Density and volume per atom for a set of crystals of space group P-6m2 that contain zirconium

For 9 crystals of space group P-6m2 that contain zirconium, the table gives the density and volume per atom as calculated with MACE-MPA-0. The calculations were run in MACE 0.3.16. Unlike the other columns, the mean atomic mass was not calculated but taken from the formula.

| crystal | density (g/cm³) | mean atomic mass (u) | volume per atom (Å³) |
|---|---|---|---|
| Sc2Zr2GaIn | 5.87 | 76 | 21.533 |
| ZrVN2 | 6.82 | 43 | 10.362 |
| ZrTi5 | 5.01 | 55 | 18.260 |
| ZrTaN2 | 10.97 | 75 | 11.362 |
| Zr3HfN4 | 8.71 | 64 | 12.115 |
| ZrIn2S2N2 | 5.33 | 59 | 18.387 |
| LuZr | 8.52 | 133 | 25.927 |
| ZrRuN2 | 8.32 | 55 | 10.999 |
| ZrNbN2 | 7.72 | 53 | 11.410 |

The smallest volume per atom belongs to ZrVN2, at 10.362 Å³. The largest belongs to LuZr, at 25.927 Å³. As a rule, a larger volume per atom goes with a higher mean atomic mass in this table, with some exceptions.

This does not hold for ZrTi5 and ZrTaN2. Although ZrTi5 has a larger volume per atom, 18.260 Å³ against 11.362 Å³, its mean atomic mass of 55 u is lower than the 75 u of ZrTaN2. On average, the volume per atom is 12.439 Å³ for the 6 crystals that contain nitrogen and 21.907 Å³ for the remaining ones.